# Crystals of space group P-4m2 that contain gold compared by lattice parameter a and formation energy

The table lists the lattice parameter a and formation energy of 10 crystals of space group P-4m2 that contain gold, calculated with MACE-MPA-0 in MACE.

```
crystal,a (Å),formation energy (eV/atom)
GaAu2Sn2Sb,4.709,-0.12
Fe2Ni3Au3,3.806,0.11
AlIn2AuSb4,4.561,-0.07
InAuSb2,4.610,0.01
InAu2Sn2Sb,4.788,-0.13
Au2PdSn2Sb,4.670,-0.09
In2Au2SnSb,4.758,-0.16
Fe2CuAuP2,3.363,0.14
Fe2CuAuSb2,3.730,0.19
Ga3AuAs2Se2,4.058,-0.33
```

The formation energy tends to be lower where the lattice parameter a is larger. GaAu2Sn2Sb runs against this: its lattice parameter a is larger than that of Ga3AuAs2Se2 (4.709 Å against 4.058 Å), but its formation energy is higher (-0.12 eV/atom against -0.33 eV/atom). The highest formation energy belongs to Fe2CuAuSb2, the lowest to Ga3AuAs2Se2. Mean formation energy: 0.15 eV/atom for the 3 crystals that contain iron, -0.13 eV/atom for the rest.